In this example, Quantum ESPRESSO 7.5 and AM05 were used to calculate the band gaps for 11 crystals of space group Cm, and the results are collected in the table below. As a preparation step, all crystal structures were relaxed with r2SCAN. Strictly speaking, the mean atomic mass is not a result of these calculations but a value that follows from the formula.

| crystal | mean atomic mass (u) | band gap (eV) |
|---|---|---|
| Y2SiGeO7 | 35.5 | 4.55 |
| AlInAsP | 61.9 | 1.04 |
| MnCdSe2 | 81.3 | 0.83 |
| Ga3As2P | 65.0 | 0.80 |
| Y3Sc2InN6 | 46.3 | 0.43 |
| GaGe2SbTe5 | 108.3 | 0.16 |
| Ir3Te2Se4 | 127.5 | 0.00 |
| Nb3V2N5 | 45.1 | 0.00 |
| MgTiSe3 | 61.8 | 0.00 |
| V2Mo2Si7Ge | 46.9 | 0.00 |
| In3SbAs2 | 102.7 | 0.00 |

Comparing mean atomic mass and band gap in this table, no clear relation between the two appears. Here is another way to group the data. Taking only the 3 crystals that contain germanium, the mean band gap is 1.57 eV. All the others give 0.39 eV. Measured band gaps are usually larger than those calculated with AM05.